### Crystals that contain aluminium: densities of states near the Fermi level

With BLYP in SIESTA, we calculate the densities of states near the Fermi level of 19 crystals that contain aluminium and list them below. All structures here are relaxed beforehand with PBEsol. We obtain the mean atomic mass from the formula alone, not from the calculations.

```
crystal     structure  DOS within 0.2 eV of the Fermi level (states/eV per atom)  mean atomic mass (u)
AlB3As2N2         R3m                                                      0.023                 29.66
NbAlRu2       Heusler                                                      0.084                 80.51
TaAlRu2        P4/mmm                                                      0.136                102.52
Al3In2Sb4N        R3m                                                      0.141                 81.16
Al3Pd2          P-3m1                                                      0.230                 58.76
Al3Ni2          P-3m1                                                      0.248                 39.67
La2AlFeO6      P4/mmm                                                      0.258                 45.66
Al5PtRh4         P4/m                                                      0.259                 74.16
ZrAl3          I4/mmm                                                      0.261                 43.04
MgAl2Cu          Cmcm                                                      0.270                 35.45
Al5Rh4Ir         P4/m                                                      0.274                 73.88
Al3Ni2Cu3        P4mm                                                      0.391                 48.62
AlGa             Cmmm                                                      0.392                 48.35
MgAl2           P-3m1                                                      0.405                 26.09
Al5NiRh4         P4/m                                                      0.410                 60.52
AlPd2Ge          C222                                                      0.447                 78.11
AlW2             Fmmm                                                      0.536                131.55
Ta2NbAl6         C222                                                      0.740                 68.52
AlFe2Co        P4/mmm                                                      0.915                 49.40
```

The density of states near the Fermi level does not follow the mean atomic mass in any clear way across these crystals. Al3Ni2Cu3 and AlFe2Co have nearly the same mean atomic mass, 48.62 u and 49.40 u, yet their density of states near the Fermi level differs clearly: 0.391 states/eV per atom against 0.915 states/eV per atom.